In this example we consider 6 crystals that contain nickel. For each of them the maximum atomic spin moment and degree of spin polarisation near the Fermi level were calculated at the WC level using Quantum ESPRESSO, and the results are collected in the following table. All structures had been relaxed beforehand, using r2SCAN.

| crystal | max. spin moment of an atom (μB) | degree of spin polarisation (%) |
|---|---|---|
| NiO (rock salt) | 1.3 | 7.2 |
| In2NiO4 (I4/mmm) | 0.4 | 32.4 |
| Y2NiO4 (I4/mmm) | 0.5 | 36.6 |
| Fe2NiSn (F-43m) | 2.8 | 38.6 |
| FeNiPt2 (P4/mmm) | 3.2 | 56.3 |
| Fe4Co5Ni (P4/mmm) | 2.8 | 66.4 |

- There is a general tendency for the degree of spin polarisation near the Fermi level to be higher where the maximum atomic spin moment is larger.
- The tendency does not hold for every pair. Compare NiO and In2NiO4: NiO has the larger maximum atomic spin moment (1.3 μB against 0.4 μB), while its degree of spin polarisation near the Fermi level is lower (7.2 % against 32.4 %).
- Of the crystals in the table, 3 contain oxygen. Their mean degree of spin polarisation near the Fermi level is 25.4 %, whereas the remaining crystals have a mean of 53.8 %.